Unnamed-code calculations with r2SCAN give the volume per atom and band gap of the 12 crystals of space group R3m that contain sulfur listed here.

| crystal | volume per atom (Å³) | band gap (eV) |
|---|---|---|
| ZnGaSbS | 24.43 | 0.235 |
| Zn5Se4S | 22.08 | 1.894 |
| Na3SbSeS3 | 24.04 | 2.153 |
| ZnHgSeS | 24.28 | 0.613 |
| Na3SbSe3S | 25.76 | 1.573 |
| Mg2Hg2SeS3 | 25.16 | 1.000 |
| Cu3AsSeS3 | 18.96 | 0.000 |
| AgAsSeS | 20.18 | 0.280 |
| ZnGaAsS | 21.27 | 1.491 |
| Sn4TeSeS6 | 25.46 | 0.578 |
| ZnAlAsS | 21.27 | 1.818 |
| MgZn4S5 | 20.17 | 2.829 |

Across the table, the volume per atom gives little indication of the band gap. Averaged over the 4 crystals that contain arsenic, the volume per atom is 20.42 Å³. The remaining crystals average 23.92 Å³. Na3SbSe3S has the largest volume per atom (25.76 Å³), Cu3AsSeS3 the smallest (18.96 Å³). Despite similar volumes per atom, 20.18 Å³ and 20.17 Å³, the band gap of AgAsSeS (0.280 eV) differs clearly from that of MgZn4S5 (2.829 eV).